Density, elastic constant C12 and elastic constant C44 across crystals of space group P312

Below are 8 crystals of space group P312. For each one, the table gives density, elastic constant C12 and elastic constant C44. The values come from PET-MAD-S 1.6 calculations in UPET.

```
crystal	density (g/cm³)	C12 (GPa)	C44 (GPa)
Ta6CN2	15.4	144	154.54
Ta4CN	15.3	159	157.19
Nb6CN2	8.0	149	92.45
HfCdMoO6	7.0	156	32.73
V6CN2	6.1	161	141.68
Al10WMo	5.0	79	93.19
LiZnAlF6	4.0	66	53.76
NaCaLaCl6	2.7	21	17.58
```

The density ranges from 2.7 g/cm³ for NaCaLaCl6 to 15.4 g/cm³ for Ta6CN2. Density and elastic constant C44 tend to go together. Where the density is higher, the elastic constant C44 is usually higher too. Nb6CN2 and V6CN2 are one exception. The density of Nb6CN2 is higher (8.0 g/cm³ against 6.1 g/cm³). But its elastic constant C44 is lower (92.45 GPa against 141.68 GPa). Now a series with one element going down a group: V6CN2 6.1 g/cm³, Nb6CN2 8.0 g/cm³, Ta6CN2 15.4 g/cm³. The density rises at each step.